## Crystals of space group R3m that contain sulfur and their formation energy, transverse speed of sound and elastic constant C13

We calculated the formation energy, transverse speed of sound and elastic constant C13 of 6 crystals of space group R3m that contain sulfur with PBE, using GPAW, and collected the results in the table.

```
crystal	formation energy (eV/atom)	transverse speed of sound (km/s)	C13 (GPa)
NaScTeS	-1.445	2.577	22.1
GeSnS2	-0.311	2.135	24.7
Ge4Te3S	-0.112	1.972	25.7
Cd2TeS	-0.513	1.702	26.6
MgCdS2	-1.045	2.344	35.4
Cu3AgSO	-0.224	1.240	61.5
```

Cu3AgSO has the highest elastic constant C13, 61.5 GPa, and NaScTeS the lowest, 22.1 GPa. Crystals with a higher elastic constant C13 mostly have a lower transverse speed of sound. One pair that goes against it is MgCdS2 (elastic constant C13 35.4 GPa, transverse speed of sound 2.344 km/s) and Ge4Te3S (elastic constant C13 25.7 GPa, transverse speed of sound 1.972 km/s). MgCdS2 has the higher elastic constant C13, yet its transverse speed of sound is higher. The 3 crystals that contain tellurium have a mean elastic constant C13 of 24.8 GPa, the others one of 40.5 GPa.